Calculated electron–phonon coupling constant and lattice parameter a for crystals of space group Pm-3m

The electron–phonon coupling constant and lattice parameter a given here for 13 crystals of space group Pm-3m are results of PBEsol calculations carried out with the unnamed code.

```
crystal  electron–phonon coupling λ  a (Å)
YRh3B                          0.25   4.15
Y4O                            0.69   4.88
Sc3InB                         0.72   4.64
LaB6                           0.21   4.13
MgSc3O                         0.18   4.44
Ti3AlB                         0.39   4.23
LuRh3B                         0.25   4.12
Sc3AlO                         0.33   4.34
Ca3MgO                         0.22   4.92
Ti4BN3                         0.56   4.26
ScRh3B                         0.29   4.07
Sr3MgO                         0.26   5.24
Zr3TiN4                        0.82   4.48
```

The electron–phonon coupling constant and the lattice parameter a do not appear to be related in any clear way here. For the 3 crystals that contain titanium, the electron–phonon coupling constant averages 0.59. The remaining crystals average 0.34. The largest electron–phonon coupling constant in the table is found for Zr3TiN4 (0.82), the smallest for MgSc3O (0.18).